This table collects the calculated effective electron mass, density and effective hole mass of 7 crystals that contain indium. All values come from SCAN calculations carried out in GPAW.

```
crystal      structure  electron mass (mₑ)  density (g/cm³)  hole mass (mₑ)
Al3InSb2As2       Pmm2                 0.1             4.51             0.2
Al2GaInSb4          Cm                 0.1             5.00             0.1
AlGa2InAs4       P-4m2                 0.1             5.01             0.1
InF          rock salt                 0.2             5.45             0.3
InBN2             P3m1                 0.2             6.12             0.4
GaInN2            P3m1                 0.1             6.53             0.2
MgZrInIr         F-43m                 1.1             9.99             0.5
```

The density ranges from 4.51 g/cm³ for Al3InSb2As2 to 9.99 g/cm³ for MgZrInIr. Where the density is higher, the effective hole mass is generally larger too. One departure from the tendency involves AlGa2InAs4 and Al3InSb2As2. Although AlGa2InAs4 has the higher density of the two, at 5.01 g/cm³ against 4.51 g/cm³, its effective hole mass of 0.1 mₑ is smaller than the 0.2 mₑ of Al3InSb2As2. The mean density is 4.84 g/cm³ for the 3 crystals that contain aluminium and 7.02 g/cm³ for the remainder.